### Formation energy and band gap of crystals that contain oxygen

The formation energy and band gap tabulated here were calculated for 13 crystals that contain oxygen. The calculations used PBE+D3(BJ) and were run in CP2K.

```
crystal    structure  formation energy (eV/atom)  band gap (eV)
SrGe2PbO6     P4/mmm                     -1.7891            0.0
CuO2            Cmcm                     -0.0450            0.0
InAuO           Cmme                     -0.2328            0.0
Rb2Sn2O3        R-3m                     -1.4234            1.1
ZnSnO2          I4mm                     -1.2366            1.1
MgZnSn2O4     P4/nmm                     -1.4465            1.4
K2Zn2O3       P2_1/c                     -1.4338            1.5
Li2CdGeO4       C2/m                     -1.6907            1.9
BaHgO2          R-3m                     -1.6493            2.3
AlInO3          C2/m                     -2.2877            2.3
MgZnH4O4        C2/m                     -1.4643            3.0
Ca2GeO4       P2_1/c                     -2.5764            3.9
Mg4H2O5        P-3m1                     -2.2336            4.5
```

The highest formation energy in the table belongs to CuO2 (-0.0450 eV/atom). The lowest formation energy belongs to Ca2GeO4 (-2.5764 eV/atom). There is a general tendency for the formation energy to be lower where the band gap is larger, although the pattern is not strict. One departure from the trend involves K2Zn2O3 and SrGe2PbO6. The band gap is 1.5 eV for K2Zn2O3 and 0.0 eV for SrGe2PbO6, whereas the formation energy is -1.4338 eV/atom and -1.7891 eV/atom respectively, so the formation energy of K2Zn2O3 is higher despite its larger band gap. A mean formation energy of -2.0187 eV/atom is found for the 3 crystals that contain germanium, and one of -1.3453 eV/atom for those that do not.